# Calculated lattice parameter b and lattice parameter c of crystals of space group I2_12_12_1

This entry gives the calculated lattice parameter b and lattice parameter c for 14 crystals of space group I2_12_12_1, obtained with PBE in GPAW. These calculations say nothing about whether every crystal listed here can be made, and some are known only on paper.

\begin{tabular}{lrr}
\hline
crystal & b (Å) & c (Å) \\
\hline
InAgSeS & 6.1018 & 11.7809 \\
ZnGeAsP & 5.6428 & 11.1238 \\
GaAgSeS & 5.9952 & 10.9945 \\
ZnCdSeO & 5.4743 & 10.8371 \\
AlInAsP & 5.8372 & 11.6271 \\
GaAuSeS & 5.8856 & 11.2143 \\
GaCuSeS & 5.5521 & 11.0069 \\
LiGaSeS & 5.8472 & 10.7314 \\
GaCuAsBr & 5.9691 & 11.4132 \\
InCuTeS & 5.9505 & 11.9298 \\
GaCuAsF & 6.7241 & 9.7116 \\
ZnSnTeC & 5.4841 & 12.0949 \\
AlGaSbAs & 5.9912 & 11.9190 \\
ZnSnSeC & 5.3256 & 11.4117 \\
\hline
\end{tabular}

At 12.0949 Å, the lattice parameter c of ZnSnTeC is the largest in the table. The smallest lattice parameter c belongs to GaCuAsF, with 9.7116 Å. In these crystals, the lattice parameter b does not follow the lattice parameter c in any clear way. Averaged over the 3 crystals that contain indium, the lattice parameter c is 11.7793 Å. The remaining crystals average 11.1326 Å. The lattice parameter c neither rises nor falls all the way along GaCuSeS 11.0069 Å, GaAgSeS 10.9945 Å, GaAuSeS 11.2143 Å, where a single element descends its group.